Crystals that contain magnesium: mean nearest-neighbour distance and formation energy

The values in this table are calculated mean nearest-neighbour distance and formation energy for 7 crystals that contain magnesium, obtained with RPBE+D3 as implemented in VASP.

| crystal | mean nearest-neighbour distance (Å) | formation energy (eV/atom) |
|---|---|---|
| LiMgBi (P4/nmm) | 2.880 | -0.455 |
| MgZn2CdTe4 (Pm) | 2.706 | -0.486 |
| Mg2Hg4Te3Se3 (P3m1) | 2.702 | -0.322 |
| MgSnP (P4/nmm) | 2.553 | -0.326 |
| Mg2Zn4Te3Se3 (P3m1) | 2.550 | -0.672 |
| MgZn2CdSe4 (Pm) | 2.503 | -0.773 |
| MgZn2CdS4 (Pm) | 2.378 | -0.933 |

A larger mean nearest-neighbour distance is, as a rule, accompanied by a higher formation energy. LiMgBi and Mg2Hg4Te3Se3 go against this tendency. The mean nearest-neighbour distance of LiMgBi is larger (2.880 Å against 2.702 Å), yet its formation energy is lower: -0.455 eV/atom against -0.322 eV/atom. The mean formation energy is -0.716 eV/atom for the 4 crystals that contain zinc and -0.368 eV/atom for the others.